# Computed volume per atom, lattice parameter c and density of states near the Fermi level across crystals of space group P4/mmm that contain ruthenium

This table collects 6 crystals of space group P4/mmm that contain ruthenium. Their volume per atom, lattice parameter c and density of states near the Fermi level were calculated with the unnamed code at the LDA level. Unlike the other columns, the mean atomic mass is worked out from the formula alone.

<table>
<tr><th>crystal</th><th>volume per atom (Å³)</th><th>mean atomic mass (u)</th><th>c (Å)</th><th>DOS within 0.2 eV of the Fermi level (states/eV per atom)</th></tr>
<tr><td>Ca2TiRuO6</td><td>11.020</td><td>33</td><td>3.76</td><td>0.314</td></tr>
<tr><td>Sr2TiRuO6</td><td>11.436</td><td>42</td><td>3.81</td><td>0.342</td></tr>
<tr><td>Ba2TiRuO6</td><td>12.109</td><td>52</td><td>3.88</td><td>0.393</td></tr>
<tr><td>Sr2RuPbO6</td><td>13.251</td><td>58</td><td>4.00</td><td>0.423</td></tr>
<tr><td>TiRuPb2O6</td><td>11.694</td><td>66</td><td>3.83</td><td>0.369</td></tr>
<tr><td>NiRu</td><td>11.632</td><td>80</td><td>3.60</td><td>1.279</td></tr>
</table>

The largest lattice parameter c in this set belongs to Sr2RuPbO6 (4.00 Å). The smallest belongs to NiRu (3.60 Å). As a rule of thumb for this set, the larger the lattice parameter c, the larger the volume per atom, with some exceptions. One exception is Ca2TiRuO6. Its lattice parameter c is larger than that of NiRu (3.76 Å against 3.60 Å), yet its volume per atom is smaller (11.020 Å³ against 11.632 Å³). Take Ca2TiRuO6 3.76 Å, Sr2TiRuO6 3.81 Å, Ba2TiRuO6 3.88 Å: a single element moves down its group from one entry to the next, and the lattice parameter c goes up every time.